### Calculated maximum atomic spin moments of crystals that contain tin

For 9 crystals that contain tin, the table shows maximum atomic spin moments. These are results of PBEsol calculations run in CP2K 2026.2. The column of mean atomic mass needs no calculation, only the formula.

| crystal | mean atomic mass (u) | max. spin moment of an atom (μB) |
|---|---|---|
| BaCr2SnO6 (P4/mmm) | 46 | 2.21 |
| BaMn2SnO6 (P4/mmm) | 46 | 3.06 |
| MoSnO4 (Cmmm) | 46 | 0.00 |
| HfVSn2O8 (Immm) | 50 | 1.08 |
| HfCdCuSnO6 (R3) | 57 | 0.63 |
| Fe9NiSn2 (Cmmm) | 67 | 2.45 |
| CoSn (CsCl type) | 89 | 0.89 |
| TiSnPbC (Pmm2) | 96 | 1.60 |
| Fe3W3Sn2 (P-6m2) | 120 | 2.46 |

In this set, the maximum atomic spin moment does not follow the mean atomic mass in any clear way. The smallest maximum atomic spin moment is that of MoSnO4, 0.00 μB. The largest is that of BaMn2SnO6, 3.06 μB.